## Crystals with the hcp structure: mean nearest-neighbour distance and lattice parameter c

For this report I calculated the mean nearest-neighbour distance and lattice parameter c of 11 crystals with the hcp structure, using r2SCAN in VASP 6.6.1, and the results are gathered in the table below.

| crystal | mean nearest-neighbour distance (Å) | c (Å) |
|---|---|---|
| Rb | 5.086 | 8.498 |
| La | 3.727 | 6.006 |
| Lu | 3.402 | 5.469 |
| Sn | 3.334 | 5.388 |
| Nb | 2.856 | 5.245 |
| Zr | 3.188 | 5.162 |
| W | 2.759 | 4.968 |
| Li | 3.055 | 4.943 |
| Ir | 2.722 | 4.436 |
| Cu | 2.532 | 4.133 |
| Co | 2.461 | 4.016 |

Rb comes out with the largest mean nearest-neighbour distance in the table, 5.086 Å, whilst Co has the smallest mean nearest-neighbour distance, 2.461 Å. Crystals whose lattice parameter c is larger mostly turn out to have a larger mean nearest-neighbour distance as well. Nb and Zr are a case where the tendency fails, since Nb has the larger lattice parameter c (5.245 Å compared with 5.162 Å) but a mean nearest-neighbour distance that is smaller (2.856 Å compared with 3.188 Å).